What follows are the calculated density and volume per atom of 15 crystals that contain tin. The method was PBEsol, and the program was VASP. Unlike the other columns, the mean atomic mass is not a calculated value. It is read off the formula.

| crystal | structure | mean atomic mass (u) | density (g/cm³) | volume per atom (Å³) |
|---|---|---|---|---|
| Sn3Te | Cu3Au type | 120.9 | 7.4 | 27.2 |
| SnSe2 | R-3m | 92.2 | 5.7 | 27.0 |
| GeSn2 | P6_3/mmc | 103.3 | 7.3 | 23.5 |
| Mn3Sn | P6_3/mmc | 70.9 | 8.9 | 13.2 |
| Sn3Bi | Fm-3m | 141.3 | 8.6 | 27.4 |
| WSn | rock salt | 151.3 | 12.2 | 20.5 |
| SnO2 | Pa-3 | 50.2 | 7.5 | 11.2 |
| Ge2SnO3 | P3m1 | 52.0 | 5.7 | 15.3 |
| NaSnI3 | cubic perovskite | 104.5 | 3.8 | 45.7 |
| SnSb | rock salt | 120.2 | 7.1 | 28.2 |
| Sn4SeS3 | P2_1 | 81.2 | 5.6 | 24.0 |
| Mg3SnSe4 | Pm | 63.4 | 4.8 | 22.0 |
| NaSnF3 | cubic perovskite | 39.7 | 3.7 | 18.0 |
| NiSn3 | Cu3Au type | 103.7 | 8.0 | 21.4 |
| SiGe2Sn | P-4m2 | 73.0 | 4.9 | 24.6 |

At the top of the volume per atom scale sits NaSnI3, with 45.7 Å³. At the bottom sits SnO2, with 11.2 Å³. In most cases, the crystals with the higher mean atomic mass also show the larger volume per atom. WSn and SnSe2 go against this tendency. WSn has the higher mean atomic mass, 151.3 u against 92.2 u. Yet its volume per atom is smaller, 20.5 Å³ against 27.0 Å³. The mean atomic mass barely separates GeSn2 (103.3 u) from NaSnI3 (104.5 u). The volume per atom does, at 23.5 Å³ and 45.7 Å³.